The table lists maximum atomic spin moments for 10 crystals of space group P6_3/mmc, calculated with LDA in VASP. The formula alone fixes the mean atomic mass, so no calculation enters that column.

```
crystal   mean atomic mass (u)  max. spin moment of an atom (μB)
EuMg2Cu9                 64.37                               6.5
SmTe                    138.98                               5.6
CaMnO3                   28.60                               2.5
InFeO3                   43.73                               2.2
MnMoN2                   44.73                               1.9
PrMg2Cu9                 63.45                               1.9
Zr2Fe3Ge                 70.44                               1.3
TiFe2                    53.19                               0.6
TaMn2                    96.94                               0.0
ZrMn2                    67.03                               0.0
```

The table shows no consistent connection between maximum atomic spin moment and mean atomic mass. Crystals that contain manganese (4 in the table) average 1.1 μB in maximum atomic spin moment, against 3.0 μB for the others.